Crystals that contain calcium: effective electron mass, density and band gap

Listed here are 10 crystals that contain calcium with their effective electron mass, density and band gap, all calculated with rVV10 using the unnamed plane-wave code. These results say nothing about whether each crystal can be synthesised, and some of the structures exist only in theory.

| crystal | electron mass (mₑ) | density (g/cm³) | band gap (eV) |
|---|---|---|---|
| Ca2TaBiO6 (Pmm2) | 2.25 | 5.604 | 1.4 |
| Ca2NbBiO6 (Pmm2) | 2.06 | 4.716 | 1.4 |
| ThCa2HfBr12 (Pmm2) | 1.15 | 5.237 | 1.1 |
| CaHfBr6 (Pmma) | 0.83 | 5.244 | 1.0 |
| CaH6C2 (P2_1/c) | 0.81 | 1.405 | 3.1 |
| CaCl2O4 (Ccce) | 0.74 | 2.850 | 2.2 |
| Ca2GeSnF8 (P4mm) | 0.72 | 4.060 | 3.8 |
| CaO (rock salt) | 0.57 | 3.313 | 3.6 |
| Ca2TiSnO6 (P4mm) | 0.44 | 4.172 | 2.0 |
| CaSnO2 (P4mm) | 0.41 | 4.401 | 1.4 |

Crystals with a higher density tend to have a smaller band gap. One departure from the tendency involves Ca2TaBiO6 and ThCa2HfBr12. Although Ca2TaBiO6 has the higher density of the two, at 5.604 g/cm³ against 5.237 g/cm³, its band gap of 1.4 eV is larger than the 1.1 eV of ThCa2HfBr12. The density ranges from 1.405 g/cm³ for CaH6C2 to 5.604 g/cm³ for Ca2TaBiO6.